## Crystals of space group I-42m: band gap and formation energy

This table lists band gap and formation energy for 12 crystals of space group I-42m. All values were calculated with PBE in VASP 6.6.1.

```
crystal	band gap (eV)	formation energy (eV/atom)
Ba4HCl4F3	4.34	-2.846
SrCaHf2O6	4.21	-3.381
CaLi2GeO4	3.97	-2.254
Zr3SnO8	3.65	-2.948
YTi2AgO6	1.46	-2.674
NaMn2InSe4	1.40	-0.632
ZnAg2GeS4	0.49	-0.356
CdCu2SiTe4	0.29	-0.179
Cu3SbSe4	0.00	-0.188
AlFe6AsN2	0.00	-0.169
Fe2CoNi5Pt8	0.00	-0.116
Ag3AsSe4	0.00	-0.074
```

The formation energies mostly run against the band gaps. A crystal with a larger band gap usually has a lower formation energy. Compare Ba4HCl4F3 with SrCaHf2O6. The band gap of Ba4HCl4F3, 4.34 eV, is larger than the 4.21 eV of SrCaHf2O6. The formation energy of Ba4HCl4F3, −2.846 eV/atom, is higher than the −3.381 eV/atom of SrCaHf2O6. This goes against the tendency. The formation energy ranges from −3.381 eV/atom for SrCaHf2O6 to −0.074 eV/atom for Ag3AsSe4. For the 4 crystals that contain oxygen, the formation energy averages −2.814 eV/atom. For all others it averages −0.570 eV/atom.

PBE tends to give band gaps below the measured values.